Here we list electron affinity, band gap and ionisation energy for 11 films with (11-20) faces. The calculations used PBE+D3 and were run in Quantum ESPRESSO 7.5. The crystal structures were relaxed with PBEsol before these calculations.

```
crystal          crystal structure    film  electron affinity (eV)  band gap (eV)  ionisation energy (eV)
LiAlO2(11-20)                 R-3m   8.4 Å                     2.3            3.5                    5.80
LiAlS2(11-20)                  R3m  11.3 Å                     3.7            2.2                    5.95
CdZnS2(11-20)                 P3m1   7.9 Å                     3.9            2.2                    6.11
ZnCdTe2(11-20)                 R3m   8.9 Å                     3.6            1.6                    5.25
AlInO3(11-20)                  R3m   9.7 Å                     4.3            1.4                    5.68
Mg3P2(11-20)                 P-3m1  12.4 Å                     3.3            1.0                    4.29
GaInSb2(11-20)                P3m1   8.9 Å                     3.8            0.9                    4.73
CdHgTeS(11-20)                 R3m   8.7 Å                     4.4            0.9                    5.33
CdHgTeSe(11-20)                R3m   8.9 Å                     4.4            0.8                    5.23
Al2PN(11-20)                   R3m  10.3 Å                     4.1            0.8                    4.87
In2AsN(11-20)                 P3m1   7.7 Å                     4.5            0.4                    4.90
```

- The largest electron affinity belongs to In2AsN(11-20) (4.5 eV). The smallest electron affinity belongs to LiAlO2(11-20) (2.3 eV).
- Crystals with a larger electron affinity mostly have a smaller band gap. There are exceptions.
- CdZnS2(11-20) is an exception. Its electron affinity is larger than that of Mg3P2(11-20) (3.9 eV against 3.3 eV). Yet its band gap is larger: 2.2 eV against 1.0 eV.